### Computed density and minimum direct gap for crystals that contain silicon

Table 1 lists the density and minimum direct gap of 7 crystals that contain silicon, calculated at the revPBE level with SIESTA. As is usual for revPBE, the volumes slightly exceed measured values, which makes the densities slightly too low.

| crystal | structure | density (g/cm³) | minimum direct gap (eV) |
|---|---|---|---|
| HfCdSi2O7 | C2 | 5.44 | 3.7 |
| ZrSiGe2O8 | Cmmm | 5.20 | 1.5 |
| ZrSiC2 | P6_3mc | 4.35 | 1.0 |
| SiSn | wurtzite | 4.24 | 0.2 |
| SiO2 | rutile | 4.07 | 4.7 |
| Si2Ge | P-3m1 | 3.22 | 0.9 |
| SiO2 | P3_121 | 2.49 | 6.1 |

Of all entries, HfCdSi2O7 has the highest density (5.44 g/cm³) and SiO2 (P3_121) the lowest (2.49 g/cm³). No clear relation between density and minimum direct gap is apparent in this table.